The values in the following table, the maximum shift of a host atom and outward shift of the neighbours of 15 point defects in crystals that contain nitrogen, were obtained from GFN1-xTB calculations in tblite 0.8.0.

```
crystal      crystal structure                                                              defect  max. shift of a host atom (Å)  mean outward shift of neighbours (Å)
Ti4C3N                    R-3m                                   C-on-N antisite, cell of 32 atoms                          0.017                                  0.00
HfTi3C2N2                 Pmm2                           N vacancy (site 1 of 2), cell of 31 atoms                          0.026                                 −0.01
Ti2CN                   P4/mmm  N vacancy, +1% biaxial strain in the (001) plane, cell of 31 atoms                          0.047                                 −0.02
V2N                      P-31m                           N vacancy (site 2 of 2), cell of 26 atoms                          0.060                                 −0.05
Al5GaAs3P2N                 Cm                    P-on-As antisite (site 2 of 3), cell of 36 atoms                          0.062                                 −0.05
Ti2N                  P4_2/mnm                                         N vacancy, cell of 23 atoms                          0.107                                 −0.02
Hf2Ti6CN7               I4/mmm                                        Hf vacancy, cell of 31 atoms                          0.116                                  0.00
Ti3CN2                   P-3m1                          Ti vacancy (next to 6 N), cell of 23 atoms                          0.128                                  0.13
ZrTi4N5                   I4/m                 N vacancy (next to 5 Ti and 1 Zr), cell of 29 atoms                          0.129                                 −0.06
ZrTi7N4                   Amm2                           N vacancy (site 1 of 3), cell of 23 atoms                          0.132                                 −0.03
B4AsN3                    Pmm2                           N vacancy (site 1 of 2), cell of 31 atoms                          0.271                                  0.07
B2PN                      P3m1                     P-on-B antisite (3-fold site), cell of 36 atoms                          0.371                                  0.37
B8PN7                       Cm                     P-on-B antisite (site 4 of 8), cell of 48 atoms                          0.476                                  0.28
B3AsN2                    P3m1                                        As vacancy, cell of 53 atoms                          0.508                                 −0.38
Si4GeSnN8                   Pm                          Si vacancy (site 3 of 4), cell of 27 atoms                          1.643                                 −0.60
```

Sorting the crystals by maximum shift of a host atom leaves their outward shift of the neighbours without any recognisable pattern. The largest outward shift of the neighbours belongs to the P-on-B antisite in B2PN (0.37 Å) and the smallest to the Si vacancy in Si4GeSnN8 (−0.60 Å).